### Crystals of space group Pmmm that contain platinum: Fermi velocity and density of states near the Fermi level

Below you will find 16 crystals of space group Pmmm that contain platinum. Their Fermi velocity and density of states near the Fermi level were computed with PBE in GPAW 26.7.0. The geometries come from an earlier relaxation with PBEsol. The mean atomic mass does not come out of the calculations but follows from the chemical formula.

\begin{tabular}{lrrr}
\hline
crystal & mean atomic mass (u) & mean Fermi velocity (×10⁵ m/s) & DOS within 0.2 eV of the Fermi level (states/eV per atom) \\
\hline
Zn2PdPt & 108.06 & 10.509 & 0.20 \\
AlCuAgPt & 98.37 & 7.055 & 0.37 \\
Fe2PdPt & 103.30 & 4.528 & 0.63 \\
Fe2NiPt & 91.37 & 4.255 & 0.60 \\
FePd2Pt & 115.94 & 3.308 & 0.92 \\
MnNiPdPt & 103.78 & 3.264 & 0.91 \\
Co2PdPt & 104.84 & 3.210 & 1.12 \\
MnFePdPt & 103.07 & 3.134 & 1.09 \\
MnFeNiPt & 91.14 & 3.023 & 1.08 \\
NiPdPtRu & 115.32 & 3.021 & 1.51 \\
Co2NiPt & 92.91 & 3.001 & 1.07 \\
CoNiPdPt & 104.78 & 2.874 & 1.35 \\
FeNi2Pt & 92.08 & 2.771 & 1.03 \\
CoNiPtRu & 103.44 & 2.768 & 1.54 \\
MnCoPdPt & 103.84 & 2.726 & 1.14 \\
AlCoNiPt & 84.92 & 2.379 & 1.01 \\
\hline
\end{tabular}

The highest density of states near the Fermi level in the table belongs to CoNiPtRu (1.54 states/eV per atom). The lowest density of states near the Fermi level belongs to Zn2PdPt (0.20 states/eV per atom). On the whole, a higher density of states near the Fermi level goes with a lower Fermi velocity in this table. Expect some exceptions. The tendency does not hold for NiPdPtRu and AlCoNiPt. The density of states near the Fermi level of NiPdPtRu is 1.51 states/eV per atom and that of AlCoNiPt is 1.01 states/eV per atom, but the Fermi velocity of NiPdPtRu (3.021 ×10⁵ m/s) is higher than that of AlCoNiPt (2.379 ×10⁵ m/s). Taking only the 6 crystals that contain cobalt, the mean density of states near the Fermi level comes to 1.21 states/eV per atom. The rest of the table gives 0.83 states/eV per atom.